Calculated surface energy and band gap, films that contain indium

Here we collect surface energy and band gap of 10 films that contain indium, each value calculated with PBEsol using the unnamed code.

```
crystal           crystal structure    film  surface energy (J/m²)  band gap (eV)
GaInSb2(11-20)                  R3m   6.7 Å                  0.489            0.0
ScInN2(10-10)                  R-3m   4.7 Å                  2.474            0.0
InBi(101)                    P4/nmm   3.5 Å                  0.445            0.0
Sc6In2O(111)                  Fm-3m   5.1 Å                  1.376            0.0
LiIn2Ru(110)                Heusler   6.8 Å                  1.125            0.0
GaInN2(11-20)                  R-3m   7.8 Å                  1.683            0.0
InPb4Te5(100)                I4/mmm   4.5 Å                  0.254            0.0
GaInAsP(010)                     Cm   6.1 Å                  0.700            0.4
GaIn5N6(10-10)                 P31m  10.4 Å                  1.477            0.4
AlGaInAs3(10-10)             P6_3mc  10.6 Å                  0.542            0.8
```

For the surface energy, ScInN2(10-10) leads the table with 2.474 J/m², and InPb4Te5(100) comes last with 0.254 J/m². The surface energy does not follow the band gap in any clear way here. Among these crystals, 3 contain nitrogen. Their surface energy averages 1.878 J/m², while the rest average 0.704 J/m².